# Sheets that contain gallium: minimum direct gap, ionisation energy and mean nearest-neighbour distance

The table below lists the minimum direct gap, ionisation energy and mean nearest-neighbour distance of 6 sheets that contain gallium, all calculated with PBE+D3 in GPAW 26.7.0.

| crystal | form | minimum direct gap (eV) | ionisation energy (eV) | mean nearest-neighbour distance (Å) |
|---|---|---|---|---|
| GaS | single layer | 2.6 | 6.28 | 2.36 |
| GaN | single layer | 2.4 | 5.32 | 1.89 |
| GaSe | single layer | 2.0 | 5.83 | 2.47 |
| Ga2SeS | 2 layers | 1.7 | 5.59 | 2.42 |
| AlGaTe2 | 2 layers | 1.7 | 5.21 | 2.59 |
| GaTe | turned 180°, Te over Ga | 1.2 | 4.93 | 2.57 |

GaS tops the list for ionisation energy with 6.28 eV, while GaTe comes last with 4.93 eV. Where the ionisation energy is higher, the minimum direct gap is mostly larger too. The tendency has exceptions, among them GaSe and GaN. Although the ionisation energy of GaSe is higher, at 5.83 eV against 5.32 eV, its minimum direct gap is smaller: 2.0 eV against 2.4 eV.